The maximum gap near the Fermi level, change in volume per atom and distance to the site's neighbours of 16 scandium-doped crystals that contain oxygen are listed below. They were computed with VASP, using r2SCAN.

| crystal | crystal structure | defect | max. gap near the Fermi level (eV) | change in volume (%) | mean distance to neighbours (Å) |
|---|---|---|---|---|---|
| LuAl2BiO6 | R3 | Sc-doped, cell of 40 atoms | 3.9 | -1.35 | 2.2020 |
| TiGeO4 | P-42_1m | Sc-doped, cell of 24 atoms | 2.2 | 2.30 | 2.0659 |
| HfSiO4 | Cmmm | Sc-doped, cell of 24 atoms | 2.7 | -0.09 | 2.0762 |
| TiO2 | I4_1/amd | Sc-doped, cell of 30 atoms | 2.6 | 1.84 | 2.0721 |
| Hf2GeSnO8 | Immm | Sc-doped, cell of 36 atoms | 2.8 | 0.17 | 2.0978 |
| HfO2 | P2_1/c | Sc-doped, cell of 24 atoms | 4.3 | 0.34 | 2.1766 |
| TaNb3Al4O16 | Immm | Sc-doped, cell of 24 atoms | 2.2 | 3.81 | 2.0956 |
| Ba2TiSnO6 | Fm-3m | Sc-doped, cell of 40 atoms | 3.4 | 1.94 | 2.0848 |
| ZnO | wurtzite | Sc-doped, cell of 36 atoms | 1.4 | 1.88 | 1.9997 |
| ZrGeO4 | I4_1/a | Sc-doped, cell of 24 atoms | 4.4 | 0.11 | 2.2305 |
| CaH2CClO3 | C2/m | Sc-doped, cell of 32 atoms | 3.2 | -3.53 | 2.3015 |
| MgO2 | Pa-3 | Sc-doped, cell of 48 atoms | 3.3 | 1.46 | 2.1148 |
| Zr3GeO8 | I-42m | Sc-doped, cell of 24 atoms | 4.5 | -0.01 | 2.0669 |
| ZrHfO4 | Pmn2_1 | Sc-doped, cell of 24 atoms | 4.3 | -0.01 | 2.1193 |
| InGaZnO4 | R3m | Sc-doped, cell of 28 atoms | 2.0 | -0.69 | 2.1500 |
| SrTiO3 | cubic perovskite | Sc-doped, cell of 40 atoms | 2.4 | -1.00 | 2.6696 |

At the top of the range in distance to the site's neighbours stands Sc-doped SrTiO3, with 2.6696 Å. At the bottom stands Sc-doped ZnO, with 1.9997 Å. As a tendency, the change in volume per atom is smaller in crystals whose distance to the site's neighbours is larger. This does not hold for every pair. Sc-doped HfO2 does not fit the pattern when set beside Sc-doped HfSiO4. Its distance to the site's neighbours is larger (2.1766 Å against 2.0762 Å). Its change in volume per atom is larger (0.34 % against -0.09 %). Sc-doped HfSiO4 and Sc-doped TaNb3Al4O16 have nearly the same distance to the site's neighbours, 2.0762 Å and 2.0956 Å. Their change in volume per atom differs clearly, -0.09 % against 3.81 %.